Formation energy, Young's modulus and effective electron mass for a set of crystals that contain oxygen

In this exercise we examine 11 crystals that contain oxygen. The table reports their formation energy, Young's modulus and effective electron mass, each calculated with PBEsol as implemented in the unnamed code.

| crystal | structure | formation energy (eV/atom) | Young's modulus (GPa) | electron mass (mₑ) |
|---|---|---|---|---|
| LaYGe2O7 | C2 | -2.64 | 91.0 | 0.461 |
| CsRbK2Nb4O12 | I4/mmm | -2.51 | 294.0 | 0.380 |
| TaGaO4 | P2/c | -2.50 | 234.6 | 0.904 |
| LaScIn2O6 | P-6m2 | -2.30 | 65.0 | 0.256 |
| SnSiO4 | I4_1md | -2.13 | 230.8 | 0.278 |
| Si2Sb2O7 | Fd-3m | -1.91 | 248.8 | 0.382 |
| SiGeSn2O8 | P2/m | -1.91 | 295.4 | 0.231 |
| MgZn3Cd2O6 | R3 | -1.49 | 84.0 | 0.132 |
| YInCO | P6_3mc | -1.17 | 181.3 | 0.268 |
| Cs4AgAu3O4 | Fmm2 | -0.84 | 25.8 | 0.316 |
| Li3Ag5O4 | C2/m | -0.70 | 32.3 | 0.905 |

Among these crystals, Li3Ag5O4 has the largest effective electron mass and MgZn3Cd2O6 the smallest. No consistent connection between the formation energy and the effective electron mass can be discerned in these data. Although the formation energy of CsRbK2Nb4O12, -2.51 eV/atom, is close to that of TaGaO4, -2.50 eV/atom, their effective electron masses differ clearly: 0.380 mₑ against 0.904 mₑ. It should be borne in mind that calculations of this kind do not show whether all of these crystals can be made. Some of them exist only on paper.